# Values of mean nearest-neighbour distance and density for crystals that contain aluminium

We calculated the mean nearest-neighbour distance and density of 21 crystals that contain aluminium with MACE-MPA-0, using MACE, and collected the results in this table. Unlike the other columns, the mean atomic mass is simply worked out from each formula.

| crystal | mean atomic mass (u) | mean nearest-neighbour distance (Å) | density (g/cm³) |
|---|---|---|---|
| AlIr3 (Cu3Au type) | 151 | 2.73 | 17.3 |
| EuAlGa2Pt (Imm2) | 103 | 2.65 | 8.5 |
| Al3Ir (Cu3Au type) | 68 | 2.73 | 7.9 |
| Lu2YAlN (P4/mmm) | 96 | 2.53 | 7.7 |
| Al2Ga2Ni7 (P-6m2) | 55 | 2.38 | 7.3 |
| LaScAlBiO6 (P4/n) | 52 | 2.04 | 7.0 |
| AlGa2InO6 (R3) | 38 | 1.95 | 6.1 |
| NbAl (C2/m) | 60 | 2.83 | 5.9 |
| MgAlIn3CdO8 (R3m) | 45 | 2.05 | 5.8 |
| ZnAlCo (half-Heusler) | 50 | 2.45 | 5.6 |
| Ba3AlO5 (I4/mcm) | 58 | 2.22 | 5.4 |
| EuAl2GaAs (P3m1) | 70 | 2.67 | 5.1 |
| Ti3AlN4 (R-3m) | 28 | 2.07 | 5.0 |
| Al3Ga2InN6 (P1) | 35 | 1.93 | 4.9 |
| Al3CoCu (P3m1) | 41 | 2.42 | 4.8 |
| Sc6TiAlN8 (Fm-3m) | 29 | 2.21 | 4.4 |
| AlBAs2 (I2_12_12_1) | 47 | 2.22 | 4.2 |
| AlGa3In2AsP5 (Cm) | 58 | 2.43 | 4.2 |
| ScAl2GaN4 (Pm) | 28 | 1.93 | 3.9 |
| Al4Co (P-1) | 33 | 2.46 | 3.8 |
| AlB3P4 (P-4m2) | 23 | 2.02 | 2.8 |

There is a general tendency here: the mean atomic mass is mostly higher where the mean nearest-neighbour distance is larger. Al4Co and LaScAlBiO6 go against the trend. With 2.46 Å against 2.04 Å, Al4Co has the larger mean nearest-neighbour distance, yet its mean atomic mass of 33 u is lower than the 52 u of LaScAlBiO6.